The table lists density, elastic constant C44 and minimum optical phonon frequency for 7 crystals that contain carbon. We compute every value with PBE, running CP2K 2026.2.

\begin{tabular}{lrrrr}
\hline
crystal & structure & density (g/cm³) & C44 (GPa) & min. optical phonon at Γ (cm⁻¹) \\
\hline
GePb2C & P-4m2 & 8.00 & 25.8 & 45.5 \\
Ge7C & P-43m & 5.19 & 57.8 & 83.2 \\
TaNbCN & P4/mmm & 11.41 & 139.3 & 121.1 \\
VGaC2 & R3m & 4.91 & 48.0 & 180.8 \\
Sc3AlC & Pm-3m & 3.15 & 80.0 & 185.4 \\
TiSi2C3 & I-4m2 & 3.40 & 74.7 & 216.5 \\
WC & WC type & 15.57 & 307.8 & 576.2 \\
\hline
\end{tabular}

If we compare any two crystals, the one with the higher minimum optical phonon frequency most often has the higher elastic constant C44 as well. Compare TiSi2C3 with TaNbCN. With 216.5 cm⁻¹ against 121.1 cm⁻¹, TiSi2C3 has the higher minimum optical phonon frequency, yet its elastic constant C44 of 74.7 GPa comes out lower than the 139.3 GPa we find for TaNbCN. WC has the highest elastic constant C44 in the table, 307.8 GPa, and GePb2C has the lowest, 25.8 GPa.